**Point defects in crystals that contain aluminium: calculated change in volume per atom and distance to the site's neighbours**

The table below lists the change in volume per atom and distance to the site's neighbours of 9 point defects in crystals that contain aluminium, which I calculated with PBEsol in the unnamed plane-wave code.

```
crystal	crystal structure	defect	change in volume (%)	mean distance to neighbours (Å)
Al4CuAu	Cmme	12.5% Cd	2.774	3.00
Al2Ga3InSb6	P31m	Pb-doped, cell of 36 atoms	1.950	2.93
Al3Cu	P4/mmm	In-doped, cell of 32 atoms	1.877	2.93
Al6C3N2	R-3m	B-doped, cell of 44 atoms	1.024	2.01
Al2In2SbAs3	Pmm2	Se-doped, cell of 32 atoms	1.016	2.66
AlIn5As6	Cm	Se-doped, cell of 36 atoms	0.893	2.69
Al	hcp	Cd-doped, cell of 48 atoms	0.884	2.90
Y3AlN4	R-3m	C-doped, cell of 32 atoms	0.737	2.43
AlN	wurtzite	Li-doped, cell of 72 atoms	0.447	2.05
```

Of all entries, Al4CuAu with 12.5% Cd shows the largest change in volume per atom (2.774 %), while Li-doped AlN shows the smallest change in volume per atom (0.447 %). I see a tendency for the change in volume per atom to follow the distance to the site's neighbours: where the distance to the site's neighbours is larger, the change in volume per atom is mostly larger too. I find that Cd-doped Al and B-doped Al6C3N2 break the tendency. Cd-doped Al has the larger distance to the site's neighbours (2.90 Å to 2.01 Å), while its change in volume per atom, 0.884 %, is smaller than that of B-doped Al6C3N2, 1.024 %. The 3 crystals that contain nitrogen have a mean change in volume per atom of 0.736 %. For the others the mean is 1.566 %. A close match in distance to the site's neighbours does not mean a close match in change in volume per atom. In-doped Al3Cu (2.93 Å) and Cd-doped Al (2.90 Å) show this, with changes in volume per atom of 1.877 % and 0.884 %.